Using FLEUR and PBEsol, we obtained the minimum direct gaps of 17 crystals that contain selenium, listed in the table that follows. Unlike the calculated values, the mean atomic mass comes from the formula rather than from the calculations.

| crystal | minimum direct gap (eV) | mean atomic mass (u) |
|---|---|---|
| HgPbTeSe (R3m) | 0.33 | 154 |
| OsSbSe (P2_1/c) | 1.28 | 130 |
| Cd4Te3Se (Pm) | 0.40 | 114 |
| MgHgTeSe (R3m) | 0.22 | 108 |
| Cd2TeSe (R3m) | 0.15 | 108 |
| TaCu3Se4 (P-43m) | 1.95 | 86 |
| ZrSe2 (P4_2/nmc) | 0.46 | 83 |
| CaZnTeSe (R3m) | 1.25 | 78 |
| ScBiSeO2 (I4mm) | 1.99 | 73 |
| Li4PbSe2I2 (P4/mmm) | 0.79 | 72 |
| MgScSe2I (I-4m2) | 1.77 | 71 |
| MgZn3Se4 (P3m1) | 1.40 | 67 |
| Na3CaLaSe4 (P-43m) | 2.53 | 63 |
| AlCuSe2 (I-42d) | 0.92 | 62 |
| ZnBeSe2 (P3m1) | 2.19 | 58 |
| MgZnSeS (Pmm2) | 1.97 | 50 |
| BeSe (wurtzite) | 3.96 | 44 |

Crystals with a larger minimum direct gap mostly show a lower mean atomic mass, although not every pair need follow this. Compare TaCu3Se4 and AlCuSe2. TaCu3Se4 has the larger minimum direct gap, 1.95 eV against 0.92 eV, yet the mean atomic mass of TaCu3Se4, at 86 u, is higher than the 62 u of AlCuSe2.